**Crystals that contain iron: Fermi velocity and maximum atomic spin moment**

We run VASP 6.6.1 with optB86b-vdW on 11 crystals that contain iron and report their calculated Fermi velocity and maximum atomic spin moment in the table. The crystal structures stem from an earlier PBEsol relaxation.

```
crystal             mean Fermi velocity (×10⁵ m/s)  max. spin moment of an atom (μB)
NaFeO2 (R-3m)                                 1.19                              3.85
MnFeCoPt (P4mm)                               2.75                              3.35
FePd3 (R-3m)                                  3.64                              2.96
FeCo (Cmmm)                                   3.52                              2.53
FeNi (P4/mmm)                                 4.47                              2.53
Fe3Ni (Cmmm)                                  2.82                              2.38
FeNi (R-3m)                                   3.40                              2.38
FeNi3 (R-3m)                                  2.67                              2.35
FeCo3 (R-3m)                                  2.88                              2.22
Fe3Ni (Cu3Au type)                            2.41                              1.89
FeCoB2 (Amm2)                                 1.97                              0.81
```

Of all entries, NaFeO2 has the largest maximum atomic spin moment, at 3.85 μB, and FeCoB2 has the smallest, at 0.81 μB. In this table, the maximum atomic spin moment and the Fermi velocity show no clear relation.